We start with a table of 12 crystals that contain nitrogen. Its columns show the volume per atom and density, each calculated with VASP at the PBE level.

| crystal | volume per atom (Å³) | density (g/cm³) |
|---|---|---|
| SiGeN2 (I-42d) | 12.3 | 4.3 |
| Ga8P5N3 (I-4m2) | 17.2 | 4.6 |
| Ti12Al3InN4 (Im-3m) | 14.3 | 4.8 |
| Zr5C2N3 (C2/m) | 12.5 | 6.9 |
| Nb8N5 (Cmmm) | 12.8 | 8.1 |
| Hf2Ti2AlN3 (P6_3/mmc) | 12.6 | 8.6 |
| Hf3Nb5N8 (Amm2) | 11.2 | 10.3 |
| ZrWN2 (P6_3/mmc) | 11.3 | 11.1 |
| HfTa3Nb2N6 (Cm) | 11.0 | 12.5 |
| Cr2W3N5 (P-6m2) | 9.6 | 12.6 |
| Ta2CN (P4/mmm) | 11.0 | 14.6 |
| Ta5WN6 (C2/m) | 10.8 | 15.0 |

Of the crystals in the table, Ga8P5N3 has the largest volume per atom, at 17.2 Å³, and Cr2W3N5 has the smallest, at 9.6 Å³. The density and the volume per atom tend to move in opposite directions in this table, although not without exception. Compare Nb8N5 with SiGeN2. Although Nb8N5 has the higher density of the two (8.1 g/cm³ and 4.3 g/cm³), its volume per atom of 12.8 Å³ is larger than the 12.3 Å³ of SiGeN2. You might expect the larger volume per atom of Nb8N5 to make it less dense than SiGeN2. It is denser, however, because its atoms are heavier on average (63 u against 32 u). Density is mean atomic mass divided by volume per atom, so the greater mass wins. The 3 crystals that contain tungsten have a mean volume per atom of 10.6 Å³, while the rest have a mean of 12.8 Å³.

These results do not show whether each crystal can be made in practice, and some of them are known only on paper.